## Computed density of states near the Fermi level and surface energy across films that contain copper

The table lists the density of states near the Fermi level and surface energy of 6 films that contain copper, calculated with PBEsol in VASP 6.6.1.

| crystal | crystal structure | film | DOS within 0.2 eV of the Fermi level (states/eV per atom) | surface energy (J/m²) |
|---|---|---|---|---|
| Al3Cu(10-10) | P-3m1 | 7.2 Å | 0.32 | 0.8 |
| CuAg(11-20) | R-3m | 8.3 Å | 0.34 | 1.3 |
| TiCuO2(11-20) | R-3m | 8.7 Å | 0.52 | 1.2 |
| ZrTaCu(100) | I4mm | 5.8 Å | 1.14 | 2.3 |
| TaCo2Cu(11-20) | P3m1 | 8.0 Å | 1.17 | 1.8 |
| Hf2Cu(001) | I4/mmm | 11.0 Å | 1.70 | 2.8 |

A higher density of states near the Fermi level generally goes with a higher surface energy, although not in every case. The tendency does not hold for TiCuO2(11-20) and CuAg(11-20). Although TiCuO2(11-20) has a higher density of states near the Fermi level, 0.52 states/eV per atom compared with 0.34 states/eV per atom, its surface energy of 1.2 J/m² is lower than the 1.3 J/m² of CuAg(11-20).